# A comparison of band gap, ionisation energy and mean nearest-neighbour distance among films that contain aluminium

The table below lists the band gap, ionisation energy and mean nearest-neighbour distance of 12 films that contain aluminium, calculated with r2SCAN in VASP 6.6.1.

```
crystal	crystal structure	film	band gap (eV)	ionisation energy (eV)	mean nearest-neighbour distance (Å)
Al4GaSb4As(010)	Cm	6.5 Å	0.36	5.19	2.5755
AlGaInAs3(010)	Imm2	6.2 Å	0.53	5.24	2.4901
Al2InSb3(100)	I-4m2	6.7 Å	0.28	4.98	2.7079
Al2GaInSb2P2(010)	Cm	8.3 Å	1.19	4.91	2.4487
Al4GaSb5(100)	Imm2	4.4 Å	1.65	5.32	2.6118
GaAlN2(11-20)	P3m1	4.7 Å	1.97	5.62	1.8421
AlIn2Sb3(010)	Imm2	6.8 Å	0.48	4.89	2.7533
AlTlAsP(11-20)	P3m1	12.3 Å	0.75	4.99	2.4526
ScAlO3(11-20)	R3c	5.1 Å	4.11	6.69	1.8827
Al2Ga3Sb5(100)	Imm2	8.7 Å	0.94	4.89	2.6483
Al2InSb2As(010)	Cm	4.4 Å	1.73	5.38	2.5194
ScAlN2(11-20)	P3m1	6.7 Å	2.62	4.47	1.8866
```

At the two ends of the band gap range stand ScAlO3(11-20), at the top with 4.11 eV, and Al2InSb3(100), at the bottom with 0.28 eV. In this set, a larger band gap generally comes with a smaller mean nearest-neighbour distance, although the relation is not strict. Al4GaSb5(100) goes against the trend when set beside AlGaInAs3(010). Its band gap is larger, 1.65 eV against 0.53 eV, while its mean nearest-neighbour distance is larger, 2.6118 Å against 2.4901 Å. The tendency fails for Al2Ga3Sb5(100) and Al4GaSb4As(010) as well. Although Al2Ga3Sb5(100) is the one with the larger band gap, at 0.94 eV versus 0.36 eV, its mean nearest-neighbour distance of 2.6483 Å is larger than the 2.5755 Å of Al4GaSb4As(010).